## Comparing crystals of space group P4mm by density, mean nearest-neighbour distance, bulk modulus and formation energy

Here we look at 18 crystals of space group P4mm. For each one, the table gives the density, mean nearest-neighbour distance, bulk modulus and formation energy as calculated with PET-OMat-S using UPET 0.3.1.

| crystal | density (g/cm³) | mean nearest-neighbour distance (Å) | bulk modulus (GPa) | formation energy (eV/atom) |
|---|---|---|---|---|
| Co3Ni4Cu | 9.0 | 2.4625 | 184.2 | 0.0266 |
| NbCr2WN2 | 10.2 | 2.0728 | 301.7 | −0.4319 |
| Ta3Cr3N4 | 11.6 | 2.0606 | 283.1 | −0.7468 |
| Mn3Cd2Ni3C2 | 8.2 | 2.0945 | 131.8 | 0.0127 |
| NbCr2RuC2 | 7.9 | 1.9834 | 246.7 | 0.0905 |
| Mn2Cu2AsP | 7.3 | 2.3458 | 98.4 | −0.1129 |
| Al3Co3CuPt | 8.8 | 2.4803 | 175.0 | −0.4933 |
| HfFeCo3Ni3 | 10.2 | 2.4866 | 173.1 | −0.1907 |
| TaCuRhRu | 12.8 | 2.6425 | 215.8 | −0.2775 |
| TiVMnNi | 7.0 | 2.5181 | 179.4 | −0.2663 |
| CsTlICl | 4.3 | 3.2711 | 9.5 | −1.4395 |
| TiTaCuRu | 10.9 | 2.6561 | 188.7 | −0.2571 |
| CoNi2Cu4Pt | 10.9 | 2.4707 | 174.8 | 0.0747 |
| Al3CoNiIr | 8.7 | 2.5105 | 182.6 | −0.7285 |
| NbW2Mo | 14.0 | 2.7678 | 251.9 | −0.0604 |
| Ba2Pd4As3P | 7.1 | 2.7099 | 58.8 | −0.7571 |
| Co2NiCu8Ag4Rh | 9.5 | 2.6179 | 133.2 | 0.2095 |
| Hf2Si2PI | 8.1 | 2.6956 | 80.0 | −0.5915 |

Among these crystals, NbCr2WN2 has the highest bulk modulus (301.7 GPa). The lowest value, 9.5 GPa, is found for CsTlICl. One trend stands out: when the bulk modulus is higher, the density is in most cases higher too. Exceptions do occur, such as NbCr2RuC2 compared with HfFeCo3Ni3. With 246.7 GPa against 173.1 GPa, NbCr2RuC2 has the higher bulk modulus, but its density (7.9 g/cm³) is lower than that of HfFeCo3Ni3 (10.2 g/cm³). Likewise, comparing TiVMnNi and Mn3Cd2Ni3C2 shows that the tendency does not always hold. The bulk modulus is higher for TiVMnNi (179.4 GPa) than for Mn3Cd2Ni3C2 (131.8 GPa), but the density is lower for TiVMnNi (7.0 g/cm³) than for Mn3Cd2Ni3C2 (8.2 g/cm³). Of the crystals listed, 3 contain chromium. Their mean bulk modulus is 277.2 GPa, while the others have a mean of 149.1 GPa.